**Band gap and ionisation energy in a set of films that contain tellurium**

The table gives the band gap and ionisation energy of 6 films that contain tellurium, all of which I computed at the LDA level using PySCF. The structures used here had been relaxed beforehand with r2SCAN, a different method.

```
crystal	crystal structure	film	band gap (eV)	ionisation energy (eV)
Cd2TeSe(11-20)	P3m1	6.7 Å	1.610	5.811
CdTe(10-10)	wurtzite	11.9 Å	1.202	5.471
Ge2TeSe(010)	Cm	8.1 Å	0.841	5.090
GeTe(11-20)	R3m	8.4 Å	0.681	5.096
InBiTe2(11-20)	R-3m	4.5 Å	0.557	4.705
PdTeSe(11-20)	P3m1	3.9 Å	0.545	4.783
```

I observe a tendency for the band gap to increase along with the ionisation energy, with some exceptions. An exception: GeTe(11-20) has a higher ionisation energy than Ge2TeSe(010) (5.096 eV against 5.090 eV), yet its band gap of 0.681 eV is smaller than the 0.841 eV of Ge2TeSe(010).